The table below lists the electronic permittivity, static permittivity and mean nearest-neighbour distance of 7 crystals that contain aluminium, as calculated with PBE+D3 in Quantum ESPRESSO.

```
crystal    structure  electronic relative permittivity  static relative permittivity  mean nearest-neighbour distance (Å)
Al2O3           R-3c                             3.268                          10.6                                 1.87
AlN         P6_3/mmc                             4.654                          26.2                                 1.91
AlN        rock salt                             5.167                          18.8                                 2.03
AlP         wurtzite                             8.158                          10.3                                 2.37
AlP      zinc blende                             8.129                          10.3                                 2.37
AlAs     zinc blende                             9.470                          11.4                                 2.46
AlSb     zinc blende                            11.846                          13.2                                 2.68
```

On the whole, the crystals with the higher electronic permittivity are also those with the larger mean nearest-neighbour distance. The electronic permittivity increases at every step of the series AlP (zinc blende) 8.129, AlAs 9.470, AlSb 11.846, in which one element is replaced by the next one down its group. AlSb shows the highest electronic permittivity in the table (11.846), while the lowest belongs to Al2O3 (3.268).